# Comparison of crystals of space group P4/nmm by minimum direct gap and lattice parameter a

We calculate minimum direct gap and lattice parameter a for 6 crystals of space group P4/nmm with PBE+D3, using SIESTA 5.4.2, and list them below.

```
crystal	minimum direct gap (eV)	a (Å)
BaIF	4.21	4.571
BaBrF	5.21	4.449
BaClF	5.87	4.356
LaIO	3.20	4.152
LaClO	4.04	4.109
LaBiS2O	0.92	4.054
```

Across the table, lattice parameters a and minimum direct gaps mostly rise together. Not every pair follows the rule. The lattice parameter a of BaIF is larger than that of BaClF, 4.571 Å against 4.356 Å, yet its minimum direct gap, 4.21 eV, is smaller than that of BaClF, 5.87 eV. Down one group, the minimum direct gap falls at each step: BaClF 5.87 eV, BaBrF 5.21 eV, BaIF 4.21 eV.